## Results for crystals that contain oxygen: minimum optical phonon frequency and Young's modulus

The following table contains calculated minimum optical phonon frequency and Young's modulus for 16 crystals that contain oxygen. The calculations were done with rigid-ion Morse in LAMMPS. I derived the mean atomic mass from the chemical formula, not from the calculations.

```
crystal             min. optical phonon at Γ (cm⁻¹)  Young's modulus (GPa)  mean atomic mass (u)
Si3GeO8 (C2)                                  87.76                  43.57                    24
Mg5Zn2O7 (I4/mmm)                             90.24                 259.79                    26
SiGeO4 (I-4m2)                               250.57                 280.79                    27
ZnSiO3 (C2/m)                               −204.51                 219.65                    28
ZrSiGe2O8 (Cmm2)                              74.89                 364.52                    33
MgCo4O5 (R3m)                                 54.62                  88.85                    34
ZrTiMn2O6 (R3)                               162.92                 172.03                    34
MgZn5O6 (C2)                                 131.70                 101.22                    37
Zr6TiGeO16 (C2)                               71.72                 286.19                    38
TiZn2SnO6 (C2/m)                             106.92                 205.02                    39
Zr3GeO8 (C2/m)                               168.51                 319.61                    40
SrCaZr2O6 (Cmmm)                             −45.34                 247.95                    41
BaSrGe2O6 (P4/mmm)                           134.22                 258.01                    47
BaCaO2 (P-6m2)                               128.85                  91.62                    52
Ba2SrSn3O9 (P-3m1)                            96.36                 229.95                    57
Ba2SrSn3O9 (Cmmm)                             87.28                 229.66                    57
```

I could not identify a clear trend linking the minimum optical phonon frequencies to the Young's moduli in this set. Although their minimum optical phonon frequencies are almost equal, at 87.76 cm⁻¹ for Si3GeO8 and 87.28 cm⁻¹ for Ba2SrSn3O9 (Cmmm), the Young's modulus differs clearly: 43.57 GPa against 229.66 GPa. In this table I list negative frequencies for imaginary modes. An imaginary frequency shows that the structure is not stable in this form.